PBEsol calculations with Quantum ESPRESSO 7.5 were performed for 6 films with (001) faces that contain molybdenum, and the resulting work function, density of states near the Fermi level and surface energy are given in the table.

```
crystal       crystal structure    film  work function (eV)  DOS within 0.2 eV of the Fermi level (states/eV per atom)  surface energy (J/m²)
W2MoSi6(001)               Fmmm   6.8 Å                4.40                                                      0.690                    2.6
FeMoSi2(001)               P2_1   4.7 Å                4.02                                                      0.893                    2.6
Fe2MoB4(001)               Immm  12.5 Å                4.71                                                      0.514                    2.7
AlMoB(001)                 Cmcm   4.6 Å                4.45                                                      0.664                    3.0
ReMo2(001)                 Fmmm  13.2 Å                4.84                                                      1.076                    3.3
W2Mo(001)                  Fmmm  20.0 Å                4.89                                                      0.611                    3.5
```

A broad positive correlation between surface energy and work function is observed, with a higher surface energy mostly going together with a larger work function. This tendency is not followed by AlMoB(001) and Fe2MoB4(001). Although the surface energy of AlMoB(001) is higher (3.0 J/m² against 2.7 J/m²), its work function of 4.45 eV is smaller than the 4.71 eV of Fe2MoB4(001). With 4.89 eV, the work function of W2Mo(001) is the largest in the set. The smallest work function, 4.02 eV, is calculated for FeMoSi2(001).